A table of minimum direct gap, density and lattice parameter c for crystals of space group Pna2_1

For 9 crystals of space group Pna2_1, the minimum direct gap, density and lattice parameter c were computed with PBE in the unnamed code, and the results appear in the table.

| crystal | minimum direct gap (eV) | density (g/cm³) | c (Å) |
|---|---|---|---|
| MgGeAs2 | 0.64 | 4.0 | 6.81 |
| InCuO2 | 0.54 | 4.9 | 6.47 |
| MgGeN2 | 2.61 | 4.3 | 5.23 |
| ZnGeN2 | 1.66 | 5.9 | 5.25 |
| ZnSiN2 | 3.47 | 4.8 | 5.07 |
| MgGeSb2 | 0.24 | 4.4 | 7.39 |
| LiInSe2 | 1.63 | 4.3 | 6.93 |
| SiO2 | 5.64 | 2.1 | 5.08 |
| MgGeP2 | 1.59 | 2.9 | 6.53 |

The largest lattice parameter c belonged to MgGeSb2 (7.39 Å), the smallest to ZnSiN2 (5.07 Å). Broadly, the crystals with the larger minimum direct gaps were those with the smaller lattice parameters c.

The tendency did not hold for LiInSe2 and InCuO2. Although LiInSe2 had the larger minimum direct gap, 1.63 eV against 0.54 eV, its lattice parameter c was larger (6.93 Å against 6.47 Å). The mean lattice parameter c was 5.18 Å for the 3 crystals that contain nitrogen and 6.54 Å for the remainder. The minimum direct gap hardly separated ZnGeN2 from LiInSe2 (1.66 eV against 1.63 eV). The lattice parameter c did, at 5.25 Å against 6.93 Å.